Here I have collected substitution energy and maximum gap near the Fermi level for 9 sulfur-doped crystals. All values were calculated with PBEsol, using GPAW 26.7.0.

| crystal | crystal structure | defect | substitution energy (eV) | max. gap near the Fermi level (eV) |
|---|---|---|---|---|
| Cs4ZnCl6 | Im-3m | S-doped, cell of 33 atoms | 3.177 | 3.050 |
| Cd3HgTe4 | P-43m | S-doped, cell of 32 atoms | -0.244 | 0.248 |
| AlP | zinc blende | S-doped, cell of 32 atoms | 0.115 | 1.352 |
| Na3AsSe3 | P2_13 | S-doped, cell of 28 atoms | -0.189 | 1.984 |
| B6AsP5 | Cm | S-doped, cell of 24 atoms | 1.540 | 0.898 |
| KI | Immm | S-doped, −2.25% biaxial strain in the (110) plane, cell of 32 atoms | 2.820 | 3.313 |
| MgF2 | rutile | S-doped, cell of 24 atoms | 6.731 | 3.493 |
| KCl | rock salt | S-doped, cell of 32 atoms | 3.634 | 3.994 |
| AlIn3As2P2 | Cmm2 | S-doped, cell of 32 atoms | 0.095 | 0.550 |

Crystals with a higher substitution energy tend to have a larger maximum gap near the Fermi level as well, though not in every case. The tendency does not hold for S-doped B6AsP5 and S-doped Na3AsSe3. Although S-doped B6AsP5 has the higher substitution energy, 1.540 eV compared with -0.189 eV, its maximum gap near the Fermi level of 0.898 eV is smaller than the 1.984 eV of S-doped Na3AsSe3.